Using GPAW with PBEsol, we computed the change in volume per atom and density of states near the Fermi level of 10 point defects in crystals that contain selenium. The table gives the values.

```
crystal	crystal structure	defect	change in volume (%)	DOS within 0.4 eV of the Fermi level (states/eV per atom)
CuSe2	Pa-3	12.5% S	-1.87	0.562
GaInSe2	P4/mmm	25% Si	-0.01	0.359
KCu4Se3	P4/mmm	Cs-doped, cell of 32 atoms	2.34	0.469
CdCuSe2	R3m	12.5% Cl	1.21	0.501
MgSe2	P6_3/mmc	P-doped, cell of 24 atoms	-0.97	0.231
PdPtTe2Se2	P3m1	25% S	-1.79	0.375
Sc2ZrAs2Se2	Pmmm	12.5% Sn, +4.5% biaxial strain in the (010) plane	0.83	0.459
CdSnSe2	P4/mmm	Sb-doped, cell of 32 atoms	1.27	0.205
GaIn2Te2Se	P3m1	Zn-doped, cell of 24 atoms	-1.00	0.378
VCuSeS	Pmm2	12.5% Cd	1.13	0.432
```

CuSe2 with 12.5% S came out with the highest density of states near the Fermi level, 0.562 states/eV per atom, while Sb-doped CdSnSe2 had the lowest density of states near the Fermi level, 0.205 states/eV per atom. The change in volume per atom did not follow the density of states near the Fermi level in any clear way here. We split the table into the 4 crystals that contain copper and the rest. Their mean densities of states near the Fermi level were 0.491 states/eV per atom and 0.335 states/eV per atom.